Crystals of four elements: band gaps

Calculated with r2SCAN in VASP, the band gaps of 9 crystals of four elements are collected in the table below. All calculations start from structures previously relaxed with PBEsol. From the formula alone follows the mean atomic mass, which is therefore not a calculated quantity.

```
crystal     structure  band gap (eV)  mean atomic mass (u)
ZrTiGe2O6        I4mm            1.8                  38.0
Sr3NbAlO7        I4mm            0.4                  41.2
SrCaRu2O6       I-42m            0.0                  42.6
Ti2Mo2CN3        Imm2            0.0                  42.7
Ba2SrTi3O9     P4/mmm            2.2                  43.3
CrRe2MoO12       P4mm            0.0                  44.5
HfTiSn2O6        I4mm            1.7                  56.0
ZrTaSiGe         Pmm2            0.0                  93.2
YScPt2Sb2       P-4m2            0.7                 127.9
```

The band gap gives no clear indication of the mean atomic mass here. The 4 crystals that contain titanium have a mean band gap of 1.4 eV, the others one of 0.2 eV.